### Computed ionisation energy and mean nearest-neighbour distance of single layers that contain sulfur

For 15 single layers that contain sulfur, we calculated the ionisation energy and mean nearest-neighbour distance with PBE, using VASP. The results are given below.

```
crystal      ionisation energy (eV)  mean nearest-neighbour distance (Å)
BiSb5S9                        5.87                                 2.71
ZrHf2TeSe4S                    5.08                                 2.66
Hf3TeSe4S                      5.35                                 2.64
Hf2TeSeS2                      4.89                                 2.63
Hf4TeSe4S3                     5.12                                 2.61
Zr3TeS5                        5.91                                 2.61
Hf4Se5S3                       5.71                                 2.60
Hf2SnSeS5                      6.28                                 2.56
PtTeS                          4.88                                 2.54
ZrTiSe2S2                      5.51                                 2.52
PtSn2Se2S4                     6.26                                 2.50
NiAsS3                         5.10                                 2.32
Al2SeS2                        4.03                                 2.28
PbPS3                          6.10                                 2.24
Au2SO4                         5.93                                 1.66
```

The ionisation energy is highest for Hf2SnSeS5 (6.28 eV) and lowest for Al2SeS2 (4.03 eV). The mean nearest-neighbour distance and the ionisation energy show no clear relation in this set. NiAsS3 and Al2SeS2 have nearly the same mean nearest-neighbour distance (2.32 Å and 2.28 Å) but clearly different values of the ionisation energy (5.10 eV and 4.03 eV).